## Change in volume per atom and substitution energy across point defects in crystals that contain silicon

Here are 10 point defects in crystals that contain silicon with their change in volume per atom and substitution energy. The values come from PET-OMat-S+D3(BJ) calculations run in UPET.

```
crystal,crystal structure,defect,change in volume (%),substitution energy (eV)
In2Si2O7,C2/m,"Ga-doped, cell of 44 atoms",-1.91,-0.1
MgSiN2,Pna2_1,"Cu-doped, cell of 32 atoms",-0.30,3.7
Cd2Si2As3P,C2,"S-doped, cell of 32 atoms",0.39,-0.1
CoSi,P2_13,"Ge-doped, cell of 32 atoms",0.89,1.1
SrSi2,P4_332,"Al-doped, cell of 24 atoms",0.98,0.2
TiSiC2,P3m1,"Al-doped, cell of 32 atoms",1.03,1.2
Si3N4,P6_3/m,"Ge-doped, cell of 28 atoms",1.51,2.6
Si3GeO8,Cmmm,"Nb-doped, cell of 48 atoms",1.73,-0.6
Mg8SiGe3,Pm-3m,"Bi-doped, cell of 24 atoms",3.85,0.8
Si3Ge3N8,Imm2,"In-doped, cell of 28 atoms",3.98,2.7
```

Of all the crystals here, Nb-doped Si3GeO8 has the lowest substitution energy, -0.6 eV, and Cu-doped MgSiN2 the highest, 3.7 eV. Sorting by change in volume per atom tells little about substitution energy. The two look unrelated in this set. For the 3 crystals that contain nitrogen, the substitution energy averages 3.0 eV. The others average 0.4 eV. For the defect energies, atoms are exchanged with the pure elements, and the defects carry no charge.